## Lattice parameter b and band gap for crystals of space group Pc

Using WC as implemented in SIESTA, the lattice parameter b and band gap were calculated for 6 crystals of space group Pc. The results are shown below.

| crystal | b (Å) | band gap (eV) |
|---|---|---|
| AlGa2InAs2N2 | 7.35 | 0.000 |
| Zn2SiSnN4 | 6.56 | 1.354 |
| Zn2SiGeN4 | 6.36 | 2.627 |
| ZrHfSe4 | 6.30 | 0.596 |
| HfVO4 | 4.86 | 0.000 |
| Ba2Se3S | 4.81 | 0.515 |

- Of the crystals in the table, AlGa2InAs2N2 has the largest lattice parameter b, 7.35 Å, and Ba2Se3S the smallest, 4.81 Å.
- In this table, the lattice parameter b and the band gap show no clear relation.
- Zn2SiGeN4 and ZrHfSe4 have nearly the same lattice parameter b (6.36 Å and 6.30 Å), but clearly different band gaps (2.627 eV and 0.596 eV).

Whether all of these crystals can be made is not something such calculations reveal. Some have only been studied on paper.